### Calculated maximum atomic spin moment and maximum gap near the Fermi level of point defects in crystals that contain oxygen

The calculations cover 13 point defects in crystals that contain oxygen. They were run with WC in SIESTA 5.4.2. The table collects the resulting maximum atomic spin moment and maximum gap near the Fermi level. Structure relaxation was done separately, with r2SCAN.

```
crystal,crystal structure,defect,max. spin moment of an atom (μB),max. gap near the Fermi level (eV)
Si2GeO6,C2,"Al-doped, cell of 36 atoms",0.224,4.6
YAlO3,R32,"Ca-doped, cell of 40 atoms",0.064,4.1
La2MgGeO6,R-3,"Sb-doped, cell of 70 atoms",0.257,3.3
K6Si2O7,P2_1/c,"H interstitial, cell of 31 atoms",0.440,3.0
Mg2SiO4,P-3m1,"Bi-doped, cell of 42 atoms",0.264,2.9
LuNbO4,P2/c,"Lu vacancy, cell of 23 atoms",0.509,2.6
WSnO5,C2,"Al-doped, cell of 28 atoms",0.695,2.1
ScAsO4,I4_1/amd,"H interstitial, cell of 37 atoms",0.334,1.9
TiO2,I4_1/amd,"Ti vacancy, cell of 29 atoms",0.806,1.8
MnGeO3,R-3,"Sn-doped, cell of 40 atoms",4.425,1.0
Ta2O5,Cmmm,"Cr-doped, cell of 28 atoms",0.990,1.0
CaFe2Si4O12,C2,"F-doped, cell of 38 atoms",4.023,0.9
Ba3MoO6,C2/m,"P-doped, cell of 30 atoms",0.582,0.6
```

Crystals with a larger maximum atomic spin moment mostly have a smaller maximum gap near the Fermi level. This is a tendency, not a strict rule. Compare Sn-doped MnGeO3 with P-doped Ba3MoO6. The maximum atomic spin moment of Sn-doped MnGeO3 is larger, 4.425 μB against 0.582 μB. But the maximum gap near the Fermi level of Sn-doped MnGeO3 is larger, 1.0 eV against 0.6 eV. Likewise, compare the Lu vacancy in LuNbO4 with the H interstitial in ScAsO4. The maximum atomic spin moment of the Lu vacancy in LuNbO4 is 0.509 μB, and that of the H interstitial in ScAsO4 is 0.334 μB. The larger maximum atomic spin moment belongs to the Lu vacancy in LuNbO4. The maximum gap near the Fermi level of the Lu vacancy in LuNbO4 is nevertheless larger, with 2.6 eV against 1.9 eV. Of all crystals in the table, Sn-doped MnGeO3 has the largest maximum atomic spin moment, at 4.425 μB. The smallest maximum atomic spin moment belongs to Ca-doped YAlO3, at 0.064 μB.